Table of Debye temperature, bulk modulus and maximum zone-centre phonon frequency without LO shift for crystals of space group P-3m1

The table below lists the Debye temperature, bulk modulus and maximum zone-centre phonon frequency without LO shift of 17 crystals of space group P-3m1. All values were calculated with SevenNet-l3i5 in SevenNet.

<table>
<tr><th>crystal</th><th>elastic Debye temperature (K)</th><th>bulk modulus (GPa)</th><th>max. phonon at Γ, no LO shift (cm⁻¹)</th></tr>
<tr><td>TaCrN2</td><td>537.2</td><td>247</td><td>466</td></tr>
<tr><td>MgMn2Te3</td><td>181.2</td><td>39</td><td>156</td></tr>
<tr><td>Co3Ni2Pd</td><td>425.1</td><td>254</td><td>362</td></tr>
<tr><td>TaNbC2</td><td>518.2</td><td>269</td><td>550</td></tr>
<tr><td>Fe3Co2Ni</td><td>356.9</td><td>85</td><td>261</td></tr>
<tr><td>TiNb2N3</td><td>531.0</td><td>274</td><td>572</td></tr>
<tr><td>Ti7CrN8</td><td>799.4</td><td>274</td><td>624</td></tr>
<tr><td>HfCrSb2</td><td>220.6</td><td>63</td><td>190</td></tr>
<tr><td>MnNiP2</td><td>391.7</td><td>161</td><td>285</td></tr>
<tr><td>In2NiPdSn4</td><td>146.4</td><td>55</td><td>177</td></tr>
<tr><td>Cr3NiAs4</td><td>338.2</td><td>108</td><td>244</td></tr>
<tr><td>TiMoN2</td><td>535.8</td><td>268</td><td>571</td></tr>
<tr><td>HfMoN2</td><td>443.2</td><td>350</td><td>553</td></tr>
<tr><td>SnPb2TeSe2</td><td>181.6</td><td>43</td><td>148</td></tr>
<tr><td>Nb7CrN8</td><td>610.2</td><td>263</td><td>649</td></tr>
<tr><td>CrMo3N4</td><td>405.9</td><td>347</td><td>635</td></tr>
<tr><td>Ta2Co9W</td><td>421.6</td><td>270</td><td>274</td></tr>
</table>

In most cases, a higher Debye temperature goes together with a higher maximum zone-centre phonon frequency without LO shift. TaCrN2 is an exception to this trend: its Debye temperature is higher than that of CrMo3N4 (537.2 K against 405.9 K), yet its maximum zone-centre phonon frequency without LO shift is lower (466 cm⁻¹ against 635 cm⁻¹).